# Results for tin-doped crystals: density of states near the Fermi level, substitution energy and distance to the site's neighbours

The table lists the density of states near the Fermi level, substitution energy and distance to the site's neighbours of 11 tin-doped crystals, calculated with r2SCAN in the unnamed plane-wave code.

| crystal | crystal structure | defect | DOS within 0.4 eV of the Fermi level (states/eV per atom) | substitution energy (eV) | mean distance to neighbours (Å) |
|---|---|---|---|---|---|
| Hf5NbC6 | P-3m1 | Sn-doped, cell of 48 atoms | 0.16 | 5.49 | 2.326 |
| HfSi2 | Cmcm | Sn-doped, cell of 30 atoms | 0.25 | 0.90 | 2.789 |
| Al3Ni2 | P-3m1 | Sn-doped, cell of 30 atoms | 0.25 | 0.76 | 2.742 |
| ZrAl2Ga | I4/mmm | Sn-doped, cell of 36 atoms | 0.29 | 0.53 | 2.977 |
| ZrHf2Ti2N5 | C2/m | Sn-doped, cell of 30 atoms | 0.33 | 6.33 | 2.216 |
| YSi3 | I4/mmm | Sn-doped, cell of 32 atoms | 0.34 | 0.64 | 2.736 |
| FeGe2 | I4/mcm | Sn-doped, cell of 24 atoms | 0.40 | 0.31 | 2.970 |
| LaRhSi | P2_13 | Sn-doped, cell of 24 atoms | 0.42 | 0.79 | 2.570 |
| Y5Si3 | P6_3/mcm | Sn-doped, cell of 32 atoms | 0.57 | -0.03 | 3.273 |
| AlRu | CsCl type | Sn-doped, cell of 32 atoms | 0.59 | 1.18 | 2.770 |
| ThTc2Si2 | I4/mmm | Sn-doped, +1.6% biaxial strain in the (001) plane, cell of 25 atoms | 0.85 | 1.75 | 2.646 |

The distance to the site's neighbours ranges from 2.216 Å for Sn-doped ZrHf2Ti2N5 to 3.273 Å for Sn-doped Y5Si3. As a tendency, crystals whose distance to the site's neighbours is larger have a lower substitution energy. The tendency does not hold for Sn-doped HfSi2 and Sn-doped YSi3: the distance to the site's neighbours of Sn-doped HfSi2 is larger (2.789 Å against 2.736 Å), but its substitution energy, 0.90 eV, is higher than that of Sn-doped YSi3, 0.64 eV.

Energies are for neutral defects whose atoms are exchanged with the pure elements.